Calculated change in volume per atom, maximum atomic spin moment and distance to the site's neighbours for nitrogen-doped crystals

For 10 nitrogen-doped crystals, the change in volume per atom, maximum atomic spin moment and distance to the site's neighbours were calculated at the r2SCAN+rVV10 level in the unnamed code. The results are tabulated below.

```
crystal    crystal structure                                                               defect  change in volume (%)  max. spin moment of an atom (μB)  mean distance to neighbours (Å)
CrIn2TeO8               Cmmm                                            N-doped, cell of 24 atoms                  0.40                               1.8                            1.626
NiIClO8                   R3                                            N-doped, cell of 33 atoms                  0.33                               1.7                            1.493
PbO2                    Pa-3                                            N-doped, cell of 48 atoms                  0.44                               0.9                            2.239
SnS2               CdI2 type  N-doped, +1.6% biaxial strain in the (0001) plane, cell of 27 atoms                 -0.72                               0.7                            2.225
ZrO2                I4_1/amd                                            N-doped, cell of 30 atoms                  0.61                               0.6                            2.167
TaNbO5                    Pm                                            N-doped, cell of 28 atoms                 -0.06                               0.6                            1.990
MoO3                  P2_1/m                                            N-doped, cell of 32 atoms                  0.36                               0.6                            1.990
Li3AsO4               Pmn2_1                                            N-doped, cell of 32 atoms                  0.98                               0.6                            1.960
CrO3                    Ama2                                            N-doped, cell of 32 atoms                  0.94                               0.6                            1.774
CaCO3                   R-3c                                            N-doped, cell of 40 atoms                  0.61                               0.4                            1.309
```

Across these crystals, the change in volume per atom gave no useful indication of the distance to the site's neighbours.